The density of states near the Fermi level and Fermi velocity below were calculated for 8 crystals that contain platinum with PBEsol, using Elk 10.4.9. The structures used here were relaxed with r2SCAN in advance. The mean atomic mass is not a calculated result. It follows from the formula.

| crystal | mean atomic mass (u) | DOS within 0.2 eV of the Fermi level (states/eV per atom) | mean Fermi velocity (×10⁵ m/s) |
|---|---|---|---|
| PtPb (NiAs type) | 201 | 0.5 | 7.66 |
| PtGe2 (I4/mmm) | 113 | 0.5 | 6.82 |
| MgTaPt2 (P4/mmm) | 149 | 0.4 | 6.31 |
| MgNbPt2 (P4/mmm) | 127 | 0.4 | 5.88 |
| PtIr (Cmmm) | 194 | 1.2 | 5.58 |
| Pt2WMo (P4/mmm) | 167 | 0.8 | 4.13 |
| PtRu3 (Imm2) | 125 | 1.1 | 3.86 |
| PtIr (CsCl type) | 194 | 1.5 | 3.56 |

By and large, the crystals with the higher density of states near the Fermi level are those with the lower Fermi velocity. PtPb and MgTaPt2 break the pattern. The density of states near the Fermi level of PtPb is higher (0.5 states/eV per atom against 0.4 states/eV per atom), but its Fermi velocity is higher (7.66 ×10⁵ m/s against 6.31 ×10⁵ m/s). PtGe2 and MgNbPt2 are another exception. PtGe2 has the higher density of states near the Fermi level (0.5 states/eV per atom against 0.4 states/eV per atom), yet its Fermi velocity is higher than that of MgNbPt2 (6.82 ×10⁵ m/s against 5.88 ×10⁵ m/s).